Calculated Young's modulus and Fermi velocity for crystals that contain vanadium

The table below gives the Young's modulus and Fermi velocity of 7 crystals that contain vanadium, calculated with PBEsol in the unnamed plane-wave code.

| crystal | structure | Young's modulus (GPa) | mean Fermi velocity (×10⁵ m/s) |
|---|---|---|---|
| NbVMo2 | F-43m | 223 | 6.416 |
| V2AlC | R3m | 333 | 3.241 |
| ZrVC2 | P4/mmm | 445 | 4.044 |
| V2In | I4/mmm | 226 | 3.448 |
| VWCS | R3m | 235 | 3.776 |
| TaVRuW | F-43m | 289 | 3.037 |
| VWC2 | P-4m2 | 161 | 3.763 |

At 6.416 ×10⁵ m/s, the Fermi velocity of NbVMo2 exceeds that of every other entry, and at 3.037 ×10⁵ m/s, the Fermi velocity of TaVRuW is below all the rest. There is no evident trend linking the Young's modulus to the Fermi velocity across these entries.